## Volume per atom and density for a set of crystals that contain vanadium

For 7 crystals that contain vanadium, volume per atom and density were computed at the MACE-MPA-0 level using MACE and are summarized in the table. The mean atomic masses listed are formula-based values, not calculation results.

```
crystal    structure  volume per atom (Å³)  density (g/cm³)  mean atomic mass (u)
V3Hg8Pd       P4/mmm                  19.9            12.98                   155
HfVNiSi2       I-4m2                  14.6             7.86                    69
Ta2VSi6         C222                  14.0             7.68                    65
Hf2TiVO8          P2                  12.9             6.25                    49
ScVO4       I4_1/amd                  12.3             3.61                    27
LaGdV2O6      P4/mmm                  12.2             6.72                    49
Hf4VCr2N7       C2/m                  10.5            10.88                    69
```

Crystals with a higher mean atomic mass tend to have a higher density. For a crystal, density is the ratio of the mean atomic mass to the volume per atom. In units of u and Å³, multiplying this ratio by 1.6605 yields g/cm³. The 3 crystals that contain oxygen have a mean density of 5.53 g/cm³, against 9.85 g/cm³ for the remainder.